# Calculated maximum atomic spin moment, density of states near the Fermi level and degree of spin polarisation near the Fermi level of crystals of space group C2/m

This table reports calculated maximum atomic spin moment, density of states near the Fermi level and degree of spin polarisation near the Fermi level for 9 crystals of space group C2/m. The calculations were made with r2SCAN in VASP. The geometry of each crystal comes from a prior relaxation with PBEsol. The column of mean atomic masses is derived from the formulas alone.

| crystal | max. spin moment of an atom (μB) | DOS within 0.2 eV of the Fermi level (states/eV per atom) | degree of spin polarisation (%) | mean atomic mass (u) |
|---|---|---|---|---|
| CoNi6 | 1.920 | 1.018 | 72 | 58.73 |
| Fe2Ni5 | 2.939 | 0.885 | 69 | 57.88 |
| Ni2PdPt | 0.943 | 0.664 | 52 | 104.72 |
| V3Se4 | 1.984 | 0.357 | 39 | 66.96 |
| SrEuGa8 | 6.516 | 0.281 | 37 | 79.74 |
| ScFe2BiO6 | 2.680 | 0.323 | 30 | 46.16 |
| Fe3Se4 | 1.872 | 0.543 | 27 | 69.06 |
| V3S4 | 1.837 | 0.284 | 24 | 40.15 |
| CrNiB8 | 0.677 | 0.277 | 2 | 19.72 |

As a tendency, the degree of spin polarisation near the Fermi level and the density of states near the Fermi level rise together: the crystals whose degree of spin polarisation near the Fermi level is higher are mostly those whose density of states near the Fermi level is higher. Compared with Fe3Se4, SrEuGa8 has a higher degree of spin polarisation near the Fermi level, 37 % against 27 %. Its density of states near the Fermi level, however, is lower: 0.281 states/eV per atom for SrEuGa8 and 0.543 states/eV per atom for Fe3Se4. CoNi6 has the highest degree of spin polarisation near the Fermi level in the table, at 72 %, while CrNiB8 has the lowest, at 2 %.